The table below gives the mean nearest-neighbour distance and minimum optical phonon frequency for 8 crystals that contain sulfur. All numbers come from LDA calculations run in VASP.

| crystal | mean nearest-neighbour distance (Å) | min. optical phonon at Γ (cm⁻¹) |
|---|---|---|
| Sn2SeS (P4/mmm) | 2.90 | −57.89 |
| TlS (I4/mcm) | 2.73 | 10.75 |
| Hg3TeS2 (P3m1) | 2.56 | 15.80 |
| Mg3ZnS4 (P4/mmm) | 2.52 | 32.14 |
| ZnCdHgS3 (Imm2) | 2.41 | 32.25 |
| Mg2TeS (P3m1) | 2.51 | 60.30 |
| Ga2S3 (Imm2) | 2.23 | 79.62 |
| HfS2 (CdI2 type) | 2.51 | 155.03 |

Sn2SeS has a mean nearest-neighbour distance of 2.90 Å. This is the largest mean nearest-neighbour distance in the table. Ga2S3 has the smallest mean nearest-neighbour distance, at 2.23 Å. When the minimum optical phonon frequency is higher, the mean nearest-neighbour distance is usually smaller. The trend does not hold for HfS2 and ZnCdHgS3. HfS2 has a minimum optical phonon frequency of 155.03 cm⁻¹, while ZnCdHgS3 has 32.25 cm⁻¹. However, HfS2 has a mean nearest-neighbour distance of 2.51 Å, which is larger than the 2.41 Å of ZnCdHgS3.

We wrote imaginary phonon frequencies as negative numbers in the table. Any negative value therefore shows an instability. The structure is then not stable in this form.